Below are the band gaps of 11 crystals that contain scandium. They were calculated, not measured. The method was LDA, and the program was GPAW 26.7.0. The geometries come from a prior relaxation with PBE. Unlike the other columns, the mean atomic mass is fixed by the formula.

| crystal | structure | band gap (eV) | mean atomic mass (u) |
|---|---|---|---|
| ScAlSb2 | R3m | 0.79 | 78.9 |
| YScAl2N4 | Pmm2 | 0.74 | 30.5 |
| ScInS3 | Cm | 0.89 | 51.2 |
| ScInN2 | P-3m1 | 0.60 | 46.9 |
| ScAu3 | P6_3/mmc | 0.00 | 159.0 |
| ScNbO4 | Cmc2_1 | 2.88 | 33.6 |
| ScRe6Sn6 | P6/mmm | 0.00 | 144.2 |
| ScIn3 | Cu3Au type | 0.00 | 97.4 |
| Sc2AlCu3O6 | C2/m | 2.13 | 33.6 |
| ScPd3 | Cu3Au type | 0.00 | 91.1 |
| Sc2GeSe4 | I-4m2 | 0.45 | 68.3 |

In most pairs of crystals, the one with the higher mean atomic mass has the smaller band gap. ScAlSb2 does not fit this pattern when set beside ScInN2. Its mean atomic mass is higher, 78.9 u against 46.9 u. Its band gap is larger, 0.79 eV against 0.60 eV. ScInS3 and YScAl2N4 likewise contradict the tendency. Of the two, ScInS3 has the higher mean atomic mass (51.2 u versus 30.5 u). The band gap of ScInS3 (0.89 eV) is still larger than that of YScAl2N4 (0.74 eV).